Below are Debye temperature, maximum zone-centre phonon frequency without LO shift and mean nearest-neighbour distance of 7 crystals that contain lead. None of the values is measured. They were computed in SIESTA with AM05.

| crystal | structure | elastic Debye temperature (K) | max. phonon at Γ, no LO shift (cm⁻¹) | mean nearest-neighbour distance (Å) |
|---|---|---|---|---|
| InPbI3 | Cmcm | 92.58 | 107 | 3.2473 |
| Pb3SeS2 | P-3m1 | 221.61 | 228 | 2.9988 |
| Mg2Pb | antifluorite | 237.82 | 232 | 2.9784 |
| PbS | rock salt | 227.76 | 83 | 2.9777 |
| PbClF | P4/nmm | 209.81 | 284 | 2.7286 |
| Mg3PbSe2S2 | Cmmm | 325.52 | 292 | 2.7071 |
| Cu2PbS2 | I4/mmm | 247.30 | 297 | 2.5322 |

The trend is negative. A higher Debye temperature usually comes with a smaller mean nearest-neighbour distance. Not every pair fits. For Mg2Pb, the Debye temperature is 237.82 K, higher than the 209.81 K of PbClF. Its mean nearest-neighbour distance of 2.9784 Å is larger than the 2.7286 Å of PbClF.